I ran HISS+SOC calculations in the unnamed code for 7 films with (11-20) faces. The table gives the resulting band gap and ionisation energy for each of them. I took crystal structures that had already been relaxed with HSE06.

| crystal | crystal structure | film | band gap (eV) | ionisation energy (eV) |
|---|---|---|---|---|
| Zn4CdTeSe4(11-20) | R3m | 6.1 Å | 2.8 | 6.238 |
| Hf2CN4(11-20) | P-3m1 | 5.3 Å | 3.0 | 5.827 |
| ScInSe2(11-20) | R3m | 5.7 Å | 1.8 | 5.264 |
| InBiO3(11-20) | R3c | 11.7 Å | 4.0 | 7.251 |
| BaNiF6(11-20) | R-3m | 3.7 Å | 5.1 | 11.220 |
| GaCdSbSe(11-20) | R3m | 15.1 Å | 1.6 | 5.400 |
| CdSnO3(11-20) | R3c | 11.1 Å | 3.1 | 8.091 |

The band gap ranges from 1.6 eV for GaCdSbSe(11-20) up to 5.1 eV for BaNiF6(11-20). As a rule, where the band gap is larger, the ionisation energy is higher too. Among the exceptions I count Hf2CN4(11-20) and Zn4CdTeSe4(11-20). Here the crystal with the larger band gap, Hf2CN4(11-20) (3.0 eV against 2.8 eV), has the lower ionisation energy (5.827 eV against 6.238 eV). Averaged over the 3 crystals that contain selenium, the band gap is 2.1 eV, against 3.8 eV for the rest.